The table lists the calculated elastic constant C11 and volume per atom of 12 crystals of two elements, obtained with LDA in Quantum ESPRESSO 7.5.

| crystal | structure | C11 (GPa) | volume per atom (Å³) |
|---|---|---|---|
| BN | R3m | 925.28 | 8.608 |
| NbIr3 | Cu3Au type | 595.76 | 14.373 |
| FeSi | CsCl type | 485.16 | 9.938 |
| AlRh | CsCl type | 332.76 | 12.844 |
| ScPt2 | cubic Laves | 313.30 | 16.653 |
| HfH2 | I4/mmm | 271.14 | 8.304 |
| NbAs | WC type | 253.78 | 16.887 |
| CdO | rock salt | 240.32 | 12.559 |
| LaP | rock salt | 191.83 | 26.178 |
| PbS | rock salt | 160.66 | 24.897 |
| YZn | CsCl type | 103.51 | 20.897 |
| AuBr | rock salt | 84.76 | 21.523 |

In general, the volume per atom is smaller for crystals whose elastic constant C11 is higher. NbIr3 runs against this tendency: its elastic constant C11 is higher than that of HfH2 (595.76 GPa vs. 271.14 GPa), but its volume per atom is larger (14.373 Å³ vs. 8.304 Å³). Likewise, ScPt2 has a higher elastic constant C11 than CdO (313.30 GPa vs. 240.32 GPa) but a larger volume per atom (16.653 Å³ vs. 12.559 Å³).